### Volume per atom and band gap in crystals that contain sulfur

Below you find the volume per atom and band gap of 9 crystals that contain sulfur. None of these values were measured. They were calculated with PBEsol in the unnamed plane-wave code. Note the mean atomic mass in the table. It depends only on the formula and is not a calculation result.

| crystal | structure | volume per atom (Å³) | band gap (eV) | mean atomic mass (u) |
|---|---|---|---|---|
| LiIn2BiSeS | Imm2 | 28.0 | 0.000 | 92.77 |
| MgZn5Te5S | P3m1 | 27.2 | 0.580 | 85.11 |
| TaTeS | F-43m | 23.7 | 0.000 | 113.54 |
| GaCdAsS | R3m | 23.6 | 0.512 | 72.28 |
| GaCuTeS | Cc | 22.1 | 0.546 | 73.23 |
| Zn2In2Se3S | P4/mmm | 20.7 | 0.000 | 78.67 |
| Cu2SnS3 | Imm2 | 19.5 | 0.000 | 57.00 |
| Al9In3S14 | Pm | 19.3 | 0.000 | 39.85 |
| NaCrS2 | R-3m | 17.4 | 0.863 | 34.78 |

- The volume per atom is largest for LiIn2BiSeS. Its value is 28.0 Å³. The volume per atom is smallest for NaCrS2. Its value is 17.4 Å³.
- There is a tendency in the table. Crystals with a higher mean atomic mass generally show a larger volume per atom. It holds for most crystals, but not necessarily for all.
- Take Zn2In2Se3S and GaCdAsS as a counterexample. Their mean atomic mass values are 78.67 u and 72.28 u. Their volume per atom values are 20.7 Å³ and 23.6 Å³. So Zn2In2Se3S has the higher mean atomic mass, but its volume per atom is smaller.